**Computed elastic constant C11, volume per atom and density for crystals of space group P-6m2**

For each of 7 crystals of space group P-6m2, the table gives the elastic constant C11, volume per atom and density, computed with MACE-MPA-0 using the MACE code.

| crystal | C11 (GPa) | volume per atom (Å³) | density (g/cm³) |
|---|---|---|---|
| Sc2InP3 | 160.24 | 19.86 | 4.1 |
| MgCuO2 | 143.16 | 11.19 | 4.4 |
| NbCrN2 | 442.51 | 9.85 | 7.3 |
| Co2NiCu | 317.12 | 11.16 | 8.9 |
| GaInCu2Pd2 | 194.97 | 15.19 | 9.6 |
| Pd4SiGe | 176.85 | 14.87 | 9.8 |
| AgAu2Sn | 66.15 | 22.66 | 11.4 |

For elastic constant C11, NbCrN2 sits at the upper end of the table with 442.51 GPa and AgAu2Sn at the lower end with 66.15 GPa. The elastic constant C11 and the volume per atom pull in opposite directions for most of these crystals, a higher elastic constant C11 generally coming with a smaller volume per atom. One pair that breaks the pattern is GaInCu2Pd2 and MgCuO2. Although GaInCu2Pd2 has a higher elastic constant C11 (194.97 GPa, compared with 143.16 GPa for MgCuO2), its volume per atom is larger (15.19 Å³, compared with 11.19 Å³).